**The maximum atomic spin moment and band gap on the k-point mesh of selected crystals of space group C2/m that contain oxygen, as calculated**

What follows is a table of maximum atomic spin moment and band gap on the k-point mesh for 9 crystals of space group C2/m that contain oxygen, computed with VASP 6.6.1 at the r2SCAN level. The calculations start from crystal structures that had previously been relaxed with PBE+U. Gaps under 0.1 eV are given as zero. The mean atomic mass is included for reference and comes from the formula, not from the calculations.

| crystal | mean atomic mass (u) | max. spin moment of an atom (μB) | gap on the k-point mesh (eV) |
|---|---|---|---|
| Mg3NiAs2O9 | 28.36 | 1.7 | 2.7 |
| ZnNi4O5 | 38.01 | 1.6 | 2.3 |
| K4Co2NiO6 | 33.00 | 1.7 | 0.6 |
| Ba2Mn3O5 | 51.95 | 4.4 | 0.5 |
| V3Tl2BiO8 | 64.18 | 1.8 | 0.1 |
| RbVMo2O8 | 38.03 | 1.8 | 0.0 |
| Li4TiNi3O8 | 23.73 | 1.2 | 0.0 |
| V3Cu2MoO8 | 35.99 | 1.7 | 0.0 |
| Mn2Co3NiO6 | 36.78 | 3.9 | 0.0 |

For the 3 crystals that contain vanadium, the mean band gap on the k-point mesh comes to 0.0 eV, against 1.0 eV for the other entries. No clear trend connects the band gap on the k-point mesh with the maximum atomic spin moment here.